## Table of transverse speed of sound, shear modulus and mean nearest-neighbour distance for crystals of two elements

SIESTA calculations with vdW-DF-C09 gave the transverse speed of sound, shear modulus and mean nearest-neighbour distance of the 12 crystals of two elements tabulated below.

```
crystal,structure,transverse speed of sound (km/s),shear modulus (GPa),mean nearest-neighbour distance (Å)
LaAu,CsCl type,1.3,17.52,3.189
LaAg,CsCl type,1.3,13.48,3.221
K2Se,antifluorite,1.9,8.21,3.288
SnSb,rock salt,2.0,27.23,3.072
HfCd2,cubic Laves,2.2,53.87,2.939
InP,wurtzite,2.5,29.57,2.565
SiSn,zinc blende,2.8,34.89,2.618
WMo,CsCl type,3.1,145.86,2.729
WO3,Cmcm,3.1,67.99,1.823
Ni3Si,Cu3Au type,3.7,110.43,2.453
SiGe,zinc blende,3.8,55.85,2.422
WO3,P6/mmm,4.3,115.75,1.909
```

The shear modulus ranges from 8.21 GPa for K2Se to 145.86 GPa for WMo. A higher transverse speed of sound tends to go with a higher shear modulus.

Against this, SiGe has a higher transverse speed of sound than WMo (3.8 km/s against 3.1 km/s) but a lower shear modulus (55.85 GPa against 145.86 GPa). The 3 crystals that contain tungsten have a mean shear modulus of 109.87 GPa, the others one of 39.01 GPa.